For 8 crystals that contain aluminium, the mean nearest-neighbour distance and formation energy are given in the following table. The values were obtained from calculations with PET-OMat-S in UPET 0.3.1.

| crystal | mean nearest-neighbour distance (Å) | formation energy (eV/atom) |
|---|---|---|
| NbAl2Ir (I-4m2) | 2.7493 | -0.4801 |
| TaAlAgRu (I-4m2) | 2.7077 | -0.0080 |
| CaAl2Ge2 (P-3m1) | 2.6607 | -0.3897 |
| Al3Cu4 (R-3m) | 2.5764 | -0.0052 |
| Al8CoCuPtRh (Cmmm) | 2.4971 | -0.4377 |
| Ga3AlAs4 (Cm) | 2.4847 | -0.3638 |
| MnAlCo2 (Heusler) | 2.4615 | -0.3774 |
| Al5P2N3 (R-3m) | 2.1844 | -0.6029 |

If the formation energy and the mean nearest-neighbour distance of the crystals are compared, no clear pattern is found. The highest formation energy in the table is found for Al3Cu4 (-0.0052 eV/atom), and the lowest formation energy for Al5P2N3 (-0.6029 eV/atom).